### Log entry: mean nearest-neighbour distance and surface energy of films with (10-10) faces

Calculated values, PBEsol in GPAW: mean nearest-neighbour distance and surface energy for 8 films with (10-10) faces, one row per crystal.

| crystal | crystal structure | film | mean nearest-neighbour distance (Å) | surface energy (J/m²) |
|---|---|---|---|---|
| Hf(10-10) | hcp | 8.2 Å | 3.0375 | 2.029 |
| BaTaS3(10-10) | P6_3/mmc | 11.7 Å | 2.6139 | 0.290 |
| ZnTe(10-10) | P6_3mc | 5.0 Å | 2.4892 | 0.561 |
| CuCl(10-10) | wurtzite | 9.7 Å | 2.2613 | -0.093 |
| WN(10-10) | NiAs type | 9.8 Å | 2.1229 | 2.341 |
| ZrNbC2(10-10) | R-3m | 5.6 Å | 2.0669 | 3.728 |
| TaC(10-10) | P6_3mc | 8.8 Å | 2.0333 | 2.195 |
| Ta2NbN3(10-10) | P-62m | 9.0 Å | 2.0295 | 3.579 |

- As a rough rule, a larger mean nearest-neighbour distance comes with a lower surface energy in these crystals.
- I note Hf(10-10) as an exception. Against CuCl(10-10), it has the larger mean nearest-neighbour distance (3.0375 Å against 2.2613 Å), while its surface energy is higher (2.029 J/m² against -0.093 J/m²).
- The mean nearest-neighbour distance hardly separates ZrNbC2(10-10) from TaC(10-10) (2.0669 Å against 2.0333 Å), while the surface energy does: 3.728 J/m² against 2.195 J/m².
- The mean nearest-neighbour distance of Hf(10-10), 3.0375 Å, is the largest mean nearest-neighbour distance here, while that of Ta2NbN3(10-10), 2.0295 Å, is the smallest mean nearest-neighbour distance.